The surface energy and mean nearest-neighbour distance given here for 11 films with (11-20) faces were calculated, with MEAM as the method and LAMMPS as the code.

<table>
<tr><th>crystal</th><th>crystal structure</th><th>film</th><th>surface energy (J/m²)</th><th>mean nearest-neighbour distance (Å)</th></tr>
<tr><td>Zr(11-20)</td><td>hcp</td><td>6.5 Å</td><td>2.3</td><td>3.010</td></tr>
<tr><td>Li5Mg(11-20)</td><td>P-6m2</td><td>4.6 Å</td><td>0.5</td><td>2.957</td></tr>
<tr><td>TiAl(11-20)</td><td>WC type</td><td>10.0 Å</td><td>1.8</td><td>2.766</td></tr>
<tr><td>Rh(11-20)</td><td>hcp</td><td>9.5 Å</td><td>2.9</td><td>2.668</td></tr>
<tr><td>CoPt(11-20)</td><td>R-3m</td><td>8.0 Å</td><td>2.3</td><td>2.581</td></tr>
<tr><td>CoPd(11-20)</td><td>WC type</td><td>8.0 Å</td><td>2.1</td><td>2.565</td></tr>
<tr><td>CuPt(11-20)</td><td>R-3m</td><td>6.8 Å</td><td>1.9</td><td>2.557</td></tr>
<tr><td>FePd(11-20)</td><td>WC type</td><td>4.1 Å</td><td>2.0</td><td>2.543</td></tr>
<tr><td>Al2Co(11-20)</td><td>P-3m1</td><td>6.9 Å</td><td>1.5</td><td>2.383</td></tr>
<tr><td>TiAlN2(11-20)</td><td>R-3m</td><td>8.7 Å</td><td>2.6</td><td>2.042</td></tr>
<tr><td>Si5C3(11-20)</td><td>R3m</td><td>6.4 Å</td><td>1.7</td><td>1.813</td></tr>
</table>

The highest surface energy belongs to Rh(11-20), at 2.9 J/m². The lowest belongs to Li5Mg(11-20), at 0.5 J/m². In this table, the mean nearest-neighbour distance and the surface energy show no clear relation.